Surface energy and mean nearest-neighbour distance across a set of films that contain iron

Using the chgnet package with CHGNet 0.3.0, the surface energy and mean nearest-neighbour distance were calculated for 12 films that contain iron, and the results are gathered in the table.

```
crystal	crystal structure	film	surface energy (J/m²)	mean nearest-neighbour distance (Å)
BaFe2As2(101)	I4/mmm	11.3 Å	0.5	2.5033
FeSb(10-10)	NiAs type	10.3 Å	0.6	2.5441
KFe2As2(101)	I4/mmm	7.2 Å	0.6	2.5452
CaFe2As2(101)	I4/mmm	11.2 Å	0.7	2.4473
FeSbO4(110)	I4_1md	7.1 Å	0.8	1.9733
FeNi(101)	P4/mmm	8.2 Å	1.1	2.4764
AlFe(110)	CsCl type	10.3 Å	1.3	2.4757
FeCoPt(11-20)	P3m1	4.0 Å	1.4	2.4445
FeCu(11-20)	R-3m	7.4 Å	1.4	2.4640
FeNiB2(010)	Amm2	8.7 Å	1.5	1.9458
FeCo3(110)	P4/mmm	5.3 Å	1.6	2.4411
Fe2C(001)	Pnnm	7.0 Å	1.8	1.9106
```

- In this set the mean nearest-neighbour distance and the surface energy pull in opposite directions: where the mean nearest-neighbour distance is larger, the surface energy is mostly lower.
- FeCu(11-20) does not fit this tendency: its mean nearest-neighbour distance is larger than that of FeSbO4(110) (2.4640 Å against 1.9733 Å), yet its surface energy is higher (1.4 J/m² against 0.8 J/m²).
- Likewise, the mean nearest-neighbour distance of FeNi(101) (2.4764 Å) is larger than that of CaFe2As2(101) (2.4473 Å), even though the surface energy of FeNi(101) is higher: 1.1 J/m² against 0.7 J/m².
- The largest mean nearest-neighbour distance in the table belongs to KFe2As2(101) (2.5452 Å), and the smallest to Fe2C(001) (1.9106 Å).
- The mean nearest-neighbour distance of CaFe2As2(101), 2.4473 Å, is close to that of FeCu(11-20), 2.4640 Å. Their surface energy values, however, are clearly apart (0.7 J/m² for CaFe2As2(101) and 1.4 J/m² for FeCu(11-20)).